**Point defects in crystals that contain gallium compared by defect formation energy and gap between filled and empty levels**

Here we look at 13 point defects in crystals that contain gallium. For each one, the defect formation energy and gap between filled and empty levels were computed with r2SCAN, using VASP, and the results are collected in the table.

| crystal | crystal structure | defect | defect formation energy (eV) | gap between filled and empty levels (eV) |
|---|---|---|---|---|
| Al3GaO6 | R3 | Ga vacancy, cell of 39 atoms | 9.4 | 0.241 |
| Al3Ga2InN6 | Pm | N-on-Al antisite (site 3 of 3), cell of 24 atoms | 9.2 | 1.143 |
| LaGaSe2O | Pca2_1 | O vacancy, cell of 39 atoms | 6.0 | 0.569 |
| MgGa2O4 | Imma | Ga-on-Mg antisite, cell of 28 atoms | 4.0 | 0.000 |
| Ga2In3As5 | R3m | In vacancy (site 2 of 3), cell of 29 atoms | 3.4 | 0.000 |
| Sc5GaN6 | Amm2 | N vacancy (site 5 of 6), cell of 23 atoms | 3.1 | 0.000 |
| AlGa2Sb3 | P3m1 | Al vacancy, cell of 23 atoms | 2.5 | 0.000 |
| GaAlAs2 | Cm | As-on-Ga antisite (site 3 of 3), cell of 36 atoms | 2.3 | 0.396 |
| Al3Ga5As8 | Cm | Li interstitial, cell of 33 atoms | 0.4 | 0.000 |
| AlGaInSb3 | Cm | Ga-on-In antisite, cell of 36 atoms | 0.1 | 0.614 |
| GaIn2P3 | P3m1 | In-on-Ga antisite (site 2 of 2), cell of 36 atoms | 0.1 | 1.034 |
| GaBP2 | P3m1 | B-on-Ga antisite (site 1 of 2), cell of 32 atoms | 0.0 | 0.589 |
| Ga2InAs3 | Pm | O interstitial, cell of 25 atoms | −1.0 | 0.529 |

It is worth checking whether defect formation energy and gap between filled and empty levels are related. In this table they show no clear connection. If we take only the crystals that contain oxygen, there are 3 of them, and their mean defect formation energy is 6.5 eV. The remaining ones come to 2.0 eV.